## Results for crystals of space group F-43m: density of states near the Fermi level and mean nearest-neighbour distance

The table lists the density of states near the Fermi level and mean nearest-neighbour distance of 10 crystals of space group F-43m, calculated with PBEsol in Quantum ESPRESSO. Mean atomic masses are given by the formula of each crystal and are not calculated results.

| crystal | DOS within 0.2 eV of the Fermi level (states/eV per atom) | mean atomic mass (u) | mean nearest-neighbour distance (Å) |
|---|---|---|---|
| BaLaMg4 | 0.918 | 62.2 | 3.3154 |
| BaLaAg4 | 0.837 | 118.0 | 3.0746 |
| ScAlCdAg | 0.378 | 73.1 | 2.8729 |
| ZrHfAlPd | 1.540 | 100.8 | 2.8501 |
| CaLiAlCu | 0.606 | 34.4 | 2.8477 |
| YTaZnRe | 0.724 | 130.4 | 2.8449 |
| ScZrPd4 | 0.834 | 93.6 | 2.7632 |
| ScZrIr4 | 0.683 | 150.8 | 2.7370 |
| Au8S | 0.139 | 178.6 | 2.5875 |
| NiCu2Sn | 0.370 | 76.1 | 2.5851 |

The largest mean nearest-neighbour distance in the table belongs to BaLaMg4, the smallest mean nearest-neighbour distance to NiCu2Sn. As a tendency, the density of states near the Fermi level is higher in those crystals whose mean nearest-neighbour distance is larger. ScAlCdAg and ScZrPd4 go against this tendency: ScAlCdAg has the larger mean nearest-neighbour distance of the two (2.8729 Å against 2.7632 Å), yet its density of states near the Fermi level, 0.378 states/eV per atom, is lower than that of ScZrPd4, 0.834 states/eV per atom. Similar mean nearest-neighbour distances, 2.8729 Å and 2.8501 Å, go with clearly different densities of states near the Fermi level in ScAlCdAg and ZrHfAlPd: 0.378 states/eV per atom and 1.540 states/eV per atom.